## Calculated work function and surface energy for a set of films that contain niobium

Below are 10 films that contain niobium with their work function and surface energy. The values were calculated with PBE, using CP2K.

```
crystal        crystal structure    film  work function (eV)  surface energy (J/m²)
NbWO4(010)                  Cmmm  14.2 Å                5.12                  1.002
TaNbSb2(010)                Imm2   3.7 Å                4.89                  1.198
NbSiAs(100)               P4/nmm   5.3 Å                4.61                  1.934
TaNbAsP(010)                Imm2   5.2 Å                4.53                  2.538
Ta2NbSi6(001)               C222   6.6 Å                4.37                  2.436
ScNbSi2(110)              Pmn2_1   9.8 Å                4.18                  1.767
TaNbC2(11-20)              P-6m2   4.5 Å                4.00                  2.551
Ti3Nb(100)                I4/mmm   8.0 Å                3.93                  1.720
NbB(001)                    Cmcm   6.3 Å                3.60                  3.211
HfNbCN(11-20)                R3m   6.4 Å                3.58                  2.954
```

- Of the crystals in the table, NbB(001) has the highest surface energy, 3.211 J/m², and NbWO4(010) the lowest surface energy, 1.002 J/m².
- On the whole, the surface energy is lower where the work function is larger.
- Not every pair follows the tendency. TaNbAsP(010) has a larger work function than Ti3Nb(100) (4.53 eV against 3.93 eV), yet its surface energy of 2.538 J/m² is higher than the 1.720 J/m² of Ti3Nb(100).